## Computed formation energy, volume per atom and density of selected crystals of space group P-3m1

Calculations with MACE-MPA-0+D3(BJ) in MACE were carried out for 11 crystals of space group P-3m1, and the resulting formation energy, volume per atom and density are collected below.

| crystal | formation energy (eV/atom) | volume per atom (Å³) | density (g/cm³) |
|---|---|---|---|
| Bi4Sb2Se3 | -0.20 | 29.7 | 8.184 |
| Mg3Bi2 | -0.19 | 27.5 | 5.927 |
| YbMg2Sb2 | -0.71 | 27.5 | 5.622 |
| HfSn4S10 | -0.78 | 22.0 | 4.896 |
| Sr3SeO2 | -2.57 | 21.1 | 4.901 |
| LaScO3 | -3.56 | 13.6 | 5.655 |
| Ba3ZrTi2O9 | -3.36 | 13.6 | 6.058 |
| ZnCd5O6 | -1.24 | 12.7 | 7.912 |
| Ce2ZrO6 | -3.62 | 12.6 | 6.835 |
| Ce2HfO6 | -3.67 | 12.5 | 8.211 |
| Ce2TiO6 | -3.39 | 12.0 | 6.526 |

A higher formation energy mostly goes with a larger volume per atom. An exception is seen for Ce2TiO6 and Ce2ZrO6: Ce2TiO6 has the higher formation energy of the two (-3.39 eV/atom against -3.62 eV/atom), yet its volume per atom is smaller (12.0 Å³ against 12.6 Å³).